## Work function and surface energy computed for a set of films that contain aluminium

This table gives computed work function and surface energy for 8 films that contain aluminium. The calculations used PBEsol as implemented in VASP 6.6.1.

| crystal | crystal structure | film | work function (eV) | surface energy (J/m²) |
|---|---|---|---|---|
| Al3CoNi2(10-10) | P-3m1 | 7.0 Å | 4.490 | 2.215 |
| TiAl2Co2(110) | I4mm | 4.0 Å | 4.490 | 2.144 |
| TiNbAl6(010) | C2/m | 7.6 Å | 4.411 | 2.092 |
| Al4Ag3(11-20) | R3m | 7.3 Å | 4.239 | 1.074 |
| Zr3Al(111) | Cu3Au type | 10.0 Å | 4.202 | 1.893 |
| Al3Cu(010) | C2/m | 9.8 Å | 4.175 | 1.117 |
| Zn2Al3(001) | Immm | 21.2 Å | 4.169 | 1.069 |
| AlPb(100) | C2/m | 5.3 Å | 3.843 | 0.473 |

In most cases, the crystals with a larger work function also have a higher surface energy. An exception appears for Al4Ag3(11-20) and Zr3Al(111). Their work functions are 4.239 eV and 4.202 eV, so the work function of Al4Ag3(11-20) is larger. Their surface energies are 1.074 J/m² and 1.893 J/m², so the surface energy of Al4Ag3(11-20) is lower.